We report here the energy above the bulk, mean nearest-neighbour distance and band gap of 10 sheets that contain sulfur, each calculated with LDA in Quantum ESPRESSO.

```
crystal	form	energy above the bulk (J/m²)	mean nearest-neighbour distance (Å)	band gap (eV)
ZrSeS	4 layers	0.202	2.57	0.3
ZrS2	2 layers	0.216	2.53	0.8
MoTeS	3 layers	0.229	2.50	0.0
NbS2	4 layers	0.251	2.45	0.0
PtSeS	3 layers	0.469	2.42	0.0
MoSeS	2 layers	0.264	2.42	0.9
WS2	4 layers	0.202	2.39	1.0
MoS2	2 layers	0.215	2.38	1.2
PtS2	single layer	0.349	2.36	1.8
SiS2	2 layers	0.150	2.29	1.2
```

Of all entries, ZrSeS has the largest mean nearest-neighbour distance (2.57 Å) and SiS2 the smallest (2.29 Å). With few exceptions, the band gap is smaller where the mean nearest-neighbour distance is larger. One departure from this trend involves ZrS2 and PtSeS: although the mean nearest-neighbour distance of ZrS2 is larger (2.53 Å versus 2.42 Å), its band gap, 0.8 eV, is larger than that of PtSeS, 0.0 eV. Likewise, ZrSeS shows a larger mean nearest-neighbour distance than MoTeS (2.57 Å and 2.50 Å, respectively) but a band gap that is larger (0.3 eV against 0.0 eV).